**Calculated formation energy, minimum direct gap, mean nearest-neighbour distance and density for crystals that contain zinc**

Each row is one of 7 crystals that contain zinc. The columns give formation energy, minimum direct gap, mean nearest-neighbour distance and density. Every value was calculated with PBEsol, using VASP 6.6.1.

```
crystal	structure	formation energy (eV/atom)	minimum direct gap (eV)	mean nearest-neighbour distance (Å)	density (g/cm³)
Zn4CdS5	P3m1	-0.75	1.414	2.337	4.4
Sc2Zn3O6	R3m	-2.39	1.952	1.981	4.8
MgZn2Cd3Te6	P3m1	-0.44	0.827	2.725	5.4
ZnCd2HgSe4	Pm	-0.47	0.147	2.546	6.2
ZnHg2PbS4	R3m	-0.32	0.488	2.500	6.5
La2ZnSiO6	P4/mmm	-2.86	1.563	1.987	7.0
La2ZnSnO6	P4/mmm	-2.45	1.653	2.128	7.2
```

At the top of the minimum direct gap range is Sc2Zn3O6, with 1.952 eV. At the bottom is ZnCd2HgSe4, with 0.147 eV. The mean nearest-neighbour distance and the minimum direct gap tend to move in opposite directions. Crystals with a larger mean nearest-neighbour distance mostly have a smaller minimum direct gap. Not every pair fits. For MgZn2Cd3Te6, the mean nearest-neighbour distance is 2.725 Å, larger than the 2.546 Å of ZnCd2HgSe4. Its minimum direct gap of 0.827 eV is larger than the 0.147 eV of ZnCd2HgSe4. Split the table by whether the crystals contain oxygen. The 3 that do average 1.723 eV in minimum direct gap. The rest average 0.719 eV.